VASP 6.6.1 was used to calculate minimum direct gap and volume per atom at the BLYP level for 6 crystals of space group R-3m, and the table reports the values obtained. The column for mean atomic mass is derived from the composition alone.

| crystal | minimum direct gap (eV) | volume per atom (Å³) | mean atomic mass (u) |
|---|---|---|---|
| LiScF4 | 5.763 | 11.74 | 21 |
| MgCN2 | 4.678 | 11.39 | 16 |
| MgO | 4.074 | 9.80 | 20 |
| Al4C3 | 2.304 | 11.88 | 21 |
| Zr3Si3N8 | 1.629 | 11.44 | 34 |
| Zr3Hf3N8 | 1.029 | 13.92 | 66 |

Volume per atom ranges from 9.80 Å³ for MgO to 13.92 Å³ for Zr3Hf3N8. In general, where the mean atomic mass is higher, the volume per atom is larger too. The tendency does not hold for Zr3Si3N8 compared with Al4C3. Although the mean atomic mass of Zr3Si3N8 is higher (34 u against 21 u), its volume per atom, 11.44 Å³, is smaller than the 11.88 Å³ of Al4C3. Mean volume per atom: 12.25 Å³ for the 3 crystals that contain nitrogen, 11.14 Å³ for the remaining crystals.